**How point defects in crystals that contain aluminium compare: distance to the site's neighbours and change in volume per atom**

We calculated the distance to the site's neighbours and change in volume per atom of 12 point defects in crystals that contain aluminium. The method was PBE, and the program was the unnamed code. The results fill the table below.

| crystal | crystal structure | defect | mean distance to neighbours (Å) | change in volume (%) |
|---|---|---|---|---|
| Y2ScAlN4 | R3m | 25% Ti | 2.19 | -5.970 |
| Al3As2P | Imm2 | Ge-doped, cell of 30 atoms | 2.47 | 0.380 |
| Al4GaAs4P | R3m | Ge-doped, cell of 40 atoms | 2.48 | 0.189 |
| Al2NiRu | Heusler | Pt-doped, cell of 32 atoms | 2.61 | 1.081 |
| Al2Ga3SbAs4 | R3m | Cd-doped, cell of 30 atoms | 2.63 | 0.627 |
| AlGa5Ru6 | Pmmm | 16.7% Cu | 2.70 | 0.279 |
| Al2Ga4InSb7 | Cm | Ge-doped, cell of 28 atoms | 2.75 | 1.062 |
| Al13Os4 | C2/m | Cd-doped, cell of 34 atoms | 2.82 | 1.289 |
| AlCu | C2/m | In-doped, cell of 30 atoms | 2.84 | 1.719 |
| Al5W | P6_322 | Cd-doped, cell of 36 atoms | 2.84 | 1.167 |
| TiAl4W | Amm2 | 16.7% Hf | 2.86 | 1.012 |
| Ti4Al3Ga | Pmmm | Zr-doped, cell of 32 atoms | 2.89 | 1.266 |

In-doped AlCu has the largest change in volume per atom in the table, at 1.719 %. Y2ScAlN4 with 25% Ti has the smallest, at -5.970 %. Sort the crystals by distance to the site's neighbours, and the change in volume per atom mostly climbs along with it. The tendency does not hold for TiAl4W with 16.7% Hf and Cd-doped Al13Os4. With 2.86 Å against 2.82 Å, TiAl4W with 16.7% Hf has the larger distance to the site's neighbours, but with 1.012 % against 1.289 %, its change in volume per atom is smaller.